# Distance to the site's neighbours and substitution energy of point defects in crystals that contain tin

For 14 point defects in crystals that contain tin, the distance to the site's neighbours and substitution energy were calculated at the PBEsol level in the unnamed code. The results are tabulated below.

\begin{tabular}{lrrrr}
\hline
crystal & crystal structure & defect & mean distance to neighbours (Å) & substitution energy (eV) \\
\hline
GeSn2C & Pmn2\_1 & N-doped, cell of 32 atoms & 2.26 & -0.83 \\
ZnSnP2 & I-42d & Lu-doped, cell of 40 atoms & 2.61 & -0.56 \\
Ag5HgSn2 & Pm & Cd-doped, cell of 32 atoms & 2.96 & -0.27 \\
Nb3Sn & Pm-3n & Mo-doped, cell of 32 atoms & 3.03 & 0.08 \\
ZrSnSe4 & – & Sb-doped, sheet, cell of 36 atoms & 2.74 & 0.22 \\
TiSnS4 & Imma & In-doped, cell of 36 atoms & 2.62 & 0.27 \\
K2GeSnSb2 & P3m1 & Bi-doped, cell of 48 atoms & 2.94 & 0.57 \\
Sn4As3 & R-3m & Si-doped, cell of 28 atoms & 2.79 & 0.70 \\
Zn4SiSnO8 & I-4 & Li-doped, cell of 28 atoms & 1.96 & 0.72 \\
Ga4SnSb2Te & I-42m & Bi-doped, cell of 32 atoms & 2.73 & 0.81 \\
Sc2Au2GeSn & P-4m2 & Zr-doped, cell of 24 atoms & 2.71 & 0.97 \\
Cu4SnP10 & R3m & Ge-doped, cell of 30 atoms & 2.37 & 1.05 \\
MgSnO2 & P2\_1/m & Sb-doped, cell of 32 atoms & 2.10 & 1.35 \\
Cu2ZnSnS4 & I-42m & Pb-doped, cell of 32 atoms & 2.74 & 1.74 \\
\hline
\end{tabular}

The distance to the site's neighbours ranged from 1.96 Å for Li-doped Zn4SiSnO8 to 3.03 Å for Mo-doped Nb3Sn. No clear relation between the distance to the site's neighbours and the substitution energy was found in this table.

The defects were treated as neutral. Energies were referenced to exchange of atoms with the pure elements.